### The minimum direct gap and effective electron mass of crystals that contain indium

This table gives calculated values of the minimum direct gap and effective electron mass for 12 crystals that contain indium, with every calculation done in GPAW at the PBEsol level.

```
crystal      structure  minimum direct gap (eV)  electron mass (mₑ)
In2CdTe4           I-4                    0.802                0.08
NaInSe2           R-3m                    1.244                0.34
InBiF4            Cmmm                    1.686                0.66
AlGaInAs3           Cm                    0.540                0.04
Al3In2P4N           Cm                    0.710                0.16
AlInCu2O4        P-6m2                    0.985                0.64
Sc3Al3In2N8       C2/m                    1.595                0.54
CsInCl4       P4_2/nmc                    3.744                0.59
AlGa2InS6           R3                    1.121                0.11
Na2InH4BrO4     P4/nmm                    3.365                0.41
Ga2InAsP2         Imm2                    0.641                0.05
AlInO3              Cc                    2.417                0.38
```

- At 3.744 eV, the minimum direct gap of CsInCl4 is the largest in the table, whereas AlGaInAs3 has the smallest minimum direct gap, with 0.540 eV.
- Crystals with a larger minimum direct gap tend to have a larger effective electron mass as well, although this is a general tendency and not a strict rule.
- Not all crystals fit this pattern, as the case of AlInO3 and AlInCu2O4 shows: the minimum direct gap of AlInO3 is larger (2.417 eV against 0.985 eV), while its effective electron mass is smaller (0.38 mₑ against 0.64 mₑ).
- This is not the only exception, as the values for CsInCl4 and InBiF4 show too: at 3.744 eV, the minimum direct gap of CsInCl4 is larger than the 1.686 eV of InBiF4, but the effective electron mass of CsInCl4, 0.59 mₑ, is smaller than the 0.66 mₑ of InBiF4.
- Taking only the 3 crystals that contain gallium, the mean minimum direct gap is 0.767 eV, while for the remaining crystals it is 1.839 eV.